### Molybdenum-doped crystals: distance to the site's neighbours, maximum atomic spin moment and change in volume per atom

The distance to the site's neighbours, maximum atomic spin moment and change in volume per atom given here for 8 molybdenum-doped crystals are computed values. They come from PBEsol calculations carried out with the unnamed code.

| crystal | crystal structure | defect | mean distance to neighbours (Å) | max. spin moment of an atom (μB) | change in volume (%) |
|---|---|---|---|---|---|
| FeCo | CsCl type | Mo-doped, cell of 32 atoms | 2.4796 | 2.77 | 1.288 |
| Au | fcc | Mo-doped, cell of 27 atoms | 2.8653 | 2.00 | -0.024 |
| Si | diamond | Mo-doped, cell of 54 atoms | 2.4250 | 1.06 | 0.442 |
| TiO2 | rutile | Mo-doped, cell of 48 atoms | 1.9753 | 0.68 | 0.555 |
| InSb | zinc blende | Mo-doped, cell of 32 atoms | 2.6194 | 0.64 | -1.113 |
| Cu | fcc | Mo-doped, cell of 27 atoms | 2.5610 | 0.47 | 1.875 |
| WSi2 | I4/mmm | Mo-doped, cell of 27 atoms | 2.6442 | 0.21 | 1.839 |
| RbReO4 | I4_1/a | Mo-doped, cell of 48 atoms | 1.7735 | 0.20 | -0.045 |

No clear trend links the maximum atomic spin moment to the distance to the site's neighbours here. The distance to the site's neighbours of Mo-doped Au is the largest in this set, at 2.8653 Å. At the other end, Mo-doped RbReO4 has a distance to the site's neighbours of 1.7735 Å.